### Zinc vacancies, calculated outward shift of the neighbours and maximum shift of a host atom

The following table contains calculated values of the outward shift of the neighbours and maximum shift of a host atom for 10 zinc vacancies. The calculations were carried out in MACE with MACE-MPA-0.

```
crystal	crystal structure	defect	mean outward shift of neighbours (Å)	max. shift of a host atom (Å)
ZnTe	I-4m2	Zn vacancy, +1.5% biaxial strain in the (001) plane, cell of 31 atoms	-0.136	0.1
Zn2TeS	R3m	Zn vacancy (next to 3 S and 1 Te), cell of 27 atoms	0.066	0.2
Zn2TeSe	P3m1	Zn vacancy (site 5 of 6), cell of 35 atoms	-0.177	0.2
MgZn3O4	R3m	Zn vacancy (site 3 of 3), cell of 31 atoms	0.144	0.2
Zn2Ni3O8	P6_3mc	Zn vacancy (6-fold site), cell of 25 atoms	0.076	0.1
Zn6SeS5	Cm	Zn vacancy (site 4 of 6), cell of 23 atoms	-0.074	0.2
MgZnO2	P-4m2	Zn vacancy, cell of 31 atoms	0.201	0.2
Mg3Zn5Te8	Pmm2	Zn vacancy (site 1 of 3), cell of 31 atoms	-0.108	0.3
MgZnCd2S4	P3m1	Zn vacancy, cell of 31 atoms	0.074	0.1
Zn3CdS4	P3m1	Zn vacancy (site 1 of 3), cell of 31 atoms	0.005	0.1
```

The largest outward shift of the neighbours in the table is found for the Zn vacancy in MgZnO2 (0.201 Å), the smallest for the Zn vacancy in Zn2TeSe (-0.177 Å). Within this table, the maximum shift of a host atom gives no clear indication of the outward shift of the neighbours. The mean outward shift of the neighbours is 0.140 Å among the 3 crystals that contain oxygen and -0.050 Å among those that do not.